For 6 crystals that contain copper, the mean nearest-neighbour distance and density were calculated with r2SCAN in the unnamed code and are given in the table. Values of the mean atomic mass derive from the formula rather than from the calculations.

```
crystal             mean nearest-neighbour distance (Å)  mean atomic mass (u)  density (g/cm³)
Cu2SnS3 (Cc)                                     2.3132                  57.0              4.7
Cu2HgSnS4 (I-4)                                  2.3498                  71.8              5.6
Y4Cu4Se3SO4 (I4mm)                               2.3277                  58.9              6.1
CaCuAuSn2 (P-1)                                  2.7331                 107.6              7.8
CuPd5Sn6 (P-3m1)                                 2.7104                 109.0              9.1
CuIr3 (P-6m2)                                    2.6561                 160.1             19.4
```

A tendency is seen for the mean atomic mass to be higher in crystals whose mean nearest-neighbour distance is larger. An exception is CaCuAuSn2: its mean nearest-neighbour distance is larger than that of CuIr3 (2.7331 Å against 2.6561 Å), yet its mean atomic mass is lower (107.6 u against 160.1 u). The mean nearest-neighbour distance ranges from 2.3132 Å for Cu2SnS3 to 2.7331 Å for CaCuAuSn2.